Formation energies for a set of crystals of space group Pmma

The formation energies of 10 crystals of space group Pmma were calculated with VASP 6.6.1 at the r2SCAN level and are collected in the table. Note on the columns: the mean atomic mass is taken from the formula, not calculated.

```
crystal     formation energy (eV/atom)  mean atomic mass (u)
Ni2PtRu3                         0.175                   103
TaNbPd2                         -0.338                   122
Ti2SiGe                         -0.452                    49
FeRuSi4                         -0.287                    45
Ba2SO                           -2.469                    81
CdHgSn2Se2                      -0.235                   118
ScAl2GaO6                       -3.043                    26
Sr2SO                           -2.494                    56
Li2BiSbS4                       -0.759                    59
Ca2SO                           -2.527                    32
```

The formation energy ranges from -3.043 eV/atom for ScAl2GaO6 to 0.175 eV/atom for Ni2PtRu3. On the whole, the formation energy is higher where the mean atomic mass is higher. Not every pair fits. Ba2SO has a mean atomic mass of 81 u and FeRuSi4 one of 45 u, yet the formation energy of Ba2SO (-2.469 eV/atom) is lower than that of FeRuSi4 (-0.287 eV/atom). The tendency also fails for TaNbPd2 and Ni2PtRu3, where TaNbPd2 has the higher mean atomic mass, at 122 u against 103 u, while its formation energy of -0.338 eV/atom is lower than the 0.175 eV/atom of Ni2PtRu3. Down the group the formation energy climbs steadily: Ca2SO -2.527 eV/atom, Sr2SO -2.494 eV/atom, Ba2SO -2.469 eV/atom. The mean formation energy is -2.633 eV/atom for the 4 crystals that contain oxygen and -0.316 eV/atom for the others.